## Maximum gap near the Fermi level and maximum atomic spin moment for a set of point defects in crystals that contain oxygen

The table lists the maximum gap near the Fermi level and maximum atomic spin moment of 9 point defects in crystals that contain oxygen, calculated with DD-RSH-CAM in the unnamed code. All crystal structures had first been relaxed with r2SCAN, and the calculations start from these.

```
crystal  crystal structure                                      defect  max. gap near the Fermi level (eV)  max. spin moment of an atom (μB)
MgTa2O6           P4_2/mnm                  Ru-doped, cell of 36 atoms                                 3.8                              2.04
PbTiO3                P4mm                  Mn-doped, cell of 40 atoms                                 2.4                              2.98
Ta2O5                 Pmmn                                    12.5% Sn                                 3.2                              0.09
Sr4SnO6               R-3c  Sr vacancy (6-fold site), cell of 43 atoms                                 4.2                              0.34
Al2O3                 C2/m                  Cd-doped, cell of 40 atoms                                 4.4                              0.76
LuVO4               I4_1/a  close pair of Se dopants, cell of 24 atoms                                 3.3                              0.83
SrSiO3                C2/c                  Ga-doped, cell of 30 atoms                                 4.3                              0.79
BaO2                I4/mmm                   B-doped, cell of 24 atoms                                 3.3                              0.08
SiO2                 I-42d                  Ga-doped, cell of 48 atoms                                 7.7                              0.22
```

Comparing the maximum gap near the Fermi level with the maximum atomic spin moment, no clear pattern appears in these data. Of the crystals in the table, Mn-doped PbTiO3 has the largest maximum atomic spin moment (2.98 μB) and B-doped BaO2 has the smallest maximum atomic spin moment (0.08 μB).